### Calculated densities of states near the Fermi level of crystals that contain tungsten

The table below lists the densities of states near the Fermi level of 7 crystals that contain tungsten, as calculated with PBEsol in SIESTA 5.4.2. The geometries were not relaxed with the method used here but beforehand with PBE. The mean atomic mass needs no calculation of this kind, since it follows from the formula alone.

| crystal | structure | mean atomic mass (u) | DOS within 0.2 eV of the Fermi level (states/eV per atom) |
|---|---|---|---|
| TaW | Amm2 | 182.39 | 0.71 |
| Ta2WMo2 | C2/m | 147.53 | 0.52 |
| AlW2N | P6_3/mmc | 102.17 | 0.51 |
| WAs2 | C2/m | 111.23 | 0.41 |
| WP | Pnma | 107.41 | 0.41 |
| Nb3Zn4W3 | Amm2 | 109.18 | 0.40 |
| WC | NiAs type | 97.93 | 0.28 |

- On the whole, the density of states near the Fermi level is higher where the mean atomic mass is higher, though the tendency is not without exceptions.
- The tendency has exceptions. One is Nb3Zn4W3, which has a higher mean atomic mass than AlW2N (109.18 u against 102.17 u) but a density of states near the Fermi level of 0.40 states/eV per atom, lower than the 0.51 states/eV per atom of AlW2N.
- No crystal in the table exceeds TaW in density of states near the Fermi level, which reaches 0.71 states/eV per atom there, and none falls below WC, at 0.28 states/eV per atom.